### Maximum atomic spin moments of crystals of four elements

We ran optB88-vdW calculations in SIESTA on 15 crystals of four elements, and what you see in the table are the resulting maximum atomic spin moments. One thing to keep in mind: the structures were relaxed beforehand with a different method, r2SCAN. You get the mean atomic mass straight from the formula, so it isn't a calculated result.

| crystal | mean atomic mass (u) | max. spin moment of an atom (μB) |
|---|---|---|
| MnTl4SnF12 (R-3m) | 67.73 | 2.64 |
| HfTiCrN3 (Imm2) | 53.40 | 2.27 |
| Ti4Al3CoCu8 (P4/mmm) | 52.48 | 1.26 |
| HfTi2WO8 (Cmmm) | 48.84 | 0.80 |
| KLaRu2O6 (Imm2) | 47.61 | 1.17 |
| NaLaRu2O6 (Imm2) | 46.00 | 1.09 |
| La2AlFeO6 (C2/m) | 45.66 | 3.91 |
| LiLaRu2O6 (Imm2) | 44.40 | 0.77 |
| HfTi2MoO8 (Cmmm) | 41.51 | 1.31 |
| HfTi2NbO8 (Cmmm) | 41.26 | 0.27 |
| NaFeSn2O6 (C2/c) | 41.22 | 4.02 |
| TiNbRu2O8 (Cmmm) | 39.24 | 0.70 |
| TiNbCr2O8 (Cmmm) | 31.06 | 2.36 |
| CaCo2Si4O12 (C2) | 24.33 | 2.95 |
| CaFe2Si4O12 (C2) | 24.01 | 4.03 |

For maximum atomic spin moment, the two ends are CaFe2Si4O12 at 4.03 μB and HfTi2NbO8 at 0.27 μB. So here the mean atomic mass doesn't follow the maximum atomic spin moment in any obvious way.